Aluminium-doped crystals: change in volume per atom, maximum atomic spin moment and distance to the site's neighbours

Using VASP with r2SCAN, we obtained the change in volume per atom, maximum atomic spin moment and distance to the site's neighbours of 8 aluminium-doped crystals, listed in the table below.

| crystal | crystal structure | defect | change in volume (%) | max. spin moment of an atom (μB) | mean distance to neighbours (Å) |
|---|---|---|---|---|---|
| Si3Sn3N8 | C2 | Al-doped, cell of 28 atoms | 1.1 | 0.126 | 1.928 |
| Li2SiO3 | Cmc2_1 | Al-doped, cell of 36 atoms | 1.1 | 0.362 | 1.745 |
| Rb2SnCl6 | Fm-3m | Al-doped, cell of 36 atoms | −1.8 | 0.114 | 2.315 |
| Ge3Sn3N8 | R-3m | Al-doped, cell of 28 atoms | −2.7 | 0.122 | 2.042 |
| SiGe5N8 | Pm | Al-doped, cell of 28 atoms | 0.3 | 0.270 | 1.853 |
| SnSeS | C2 | Al-doped, cell of 24 atoms | −2.9 | 0.146 | 2.549 |
| GeSnN2 | Ima2 | Al-doped, cell of 32 atoms | −0.6 | 0.218 | 1.922 |
| GeNi2O4 | spinel | Al-doped, cell of 28 atoms | −1.2 | 1.622 | 1.801 |

Crystals with a larger distance to the site's neighbours mostly have a smaller maximum atomic spin moment. Compare Al-doped SnSeS and Al-doped Ge3Sn3N8: the distance to the site's neighbours is 2.549 Å for Al-doped SnSeS and 2.042 Å for Al-doped Ge3Sn3N8, while the maximum atomic spin moment is 0.146 μB and 0.122 μB. Against the tendency, the maximum atomic spin moment of Al-doped SnSeS is larger. Among the 5 crystals that contain tin, the maximum atomic spin moment averages 0.145 μB. Outside this group the average is 0.751 μB. At the top of the maximum atomic spin moment range stands Al-doped GeNi2O4 with 1.622 μB. At the bottom stands Al-doped Rb2SnCl6 with 0.114 μB.